# Computed values of product of resistivity and mean free path, elastic constant C12 and Drude plasma energy for crystals that contain tin

Calculations with PBEsol in the unnamed code yield the product of resistivity and mean free path, elastic constant C12 and Drude plasma energy of 8 crystals that contain tin, which the table collects.

\begin{tabular}{lrrr}
\hline
crystal & resistivity × mean free path (×10⁻¹⁶ Ω m²) & C12 (GPa) & Drude plasma energy (eV) \\
\hline
InAg2Sn (P4/mmm) & 9.178 & 63 & 8.412 \\
InAuPdSn (P3m1) & 9.469 & 100 & 7.158 \\
AuSn3 (Cu3Au type) & 9.497 & 69 & 8.088 \\
AgAu2Sn (P-6m2) & 9.498 & 103 & 7.046 \\
InAu2SnSb (P3m1) & 10.060 & 69 & 7.399 \\
In2Ni3Sn (P-6m2) & 12.805 & 102 & 4.813 \\
CoAuSn4 (P4/mmm) & 14.452 & 78 & 5.013 \\
BaCuSn3 (I4mm) & 22.120 & 52 & 4.611 \\
\hline
\end{tabular}

The Drude plasma energy does not follow the elastic constant C12 in any recognisable way within this table. For AgAu2Sn and In2Ni3Sn, the elastic constant C12 is almost the same (103 GPa and 102 GPa), while the Drude plasma energy is 7.046 eV for the first and 4.813 eV for the second. No crystal here exceeds AgAu2Sn in elastic constant C12, and none falls below BaCuSn3.